**Table of electron mean free path at 300 K and volume per atom for crystals that contain titanium**

This table collects calculated electron mean free path at 300 K and volume per atom for 10 crystals that contain titanium. The method throughout is PBEsol, and the program is the unnamed code.

```
crystal    structure  electron mean free path at 300 K (nm)  volume per atom (Å³)
HfTi3N4         Pmmm                                   4.07                  9.90
ZrHfTi2N2       Amm2                                   5.10                 13.70
TiTa3C4         Cmmm                                   5.72                 10.70
Ti2C            R-3m                                   5.83                 12.84
TiMo2CN2       P-6m2                                   9.12                  9.81
TiTaC2         P-4m2                                   9.13                 13.31
Ti2C           Fd-3m                                  11.43                 13.02
TiNb2Si2      P4/mbm                                  12.19                 15.28
TiMo7         P4/mmm                                  14.17                 15.28
TiTaSi4         F222                                  19.69                 14.05
```

Broadly, the electron mean free path at 300 K follows the volume per atom: a larger volume per atom mostly goes with a longer electron mean free path at 300 K. One exception is ZrHfTi2N2. Its volume per atom is larger than that of TiMo2CN2 (13.70 Å³ against 9.81 Å³), yet its electron mean free path at 300 K is shorter (5.10 nm against 9.12 nm).

The longest electron mean free path at 300 K in the table belongs to TiTaSi4 (19.69 nm). The shortest electron mean free path at 300 K belongs to HfTi3N4 (4.07 nm). A mean electron mean free path at 300 K of 6.10 nm is found for the 3 crystals that contain nitrogen, against 11.17 nm for all other crystals in the table.